**Calculated density of states near the Fermi level and maximum atomic spin moment of point defects in crystals that contain phosphorus**

The density of states near the Fermi level and maximum atomic spin moment listed here for 7 point defects in crystals that contain phosphorus are calculated values. We obtained them with PBE in GPAW.

| crystal | crystal structure | defect | DOS within 0.4 eV of the Fermi level (states/eV per atom) | max. spin moment of an atom (μB) |
|---|---|---|---|---|
| Mn2P | P-62m | 16.7% As | 0.89 | 2.785 |
| Fe2P | P-62m | Cl-doped, cell of 27 atoms | 0.85 | 2.219 |
| TiMnP2 | P-3m1 | 5.56% Se | 0.72 | 2.369 |
| KMnP | P4/nmm | 25% Rb, −1.5% biaxial strain in the (001) plane | 0.69 | 1.661 |
| CaCo2P2 | I4/mmm | P vacancy, cell of 24 atoms | 0.68 | 0.458 |
| NaMnP | P4/nmm | 12.5% S | 0.59 | 1.454 |
| Al3PN2 | P3m1 | Fe-doped, cell of 36 atoms | 0.13 | 3.240 |

Of the crystals listed, Mn2P with 16.7% As has the highest density of states near the Fermi level (0.89 states/eV per atom) and Fe-doped Al3PN2 the lowest (0.13 states/eV per atom). Within this set, there is no clear link between maximum atomic spin moment and density of states near the Fermi level.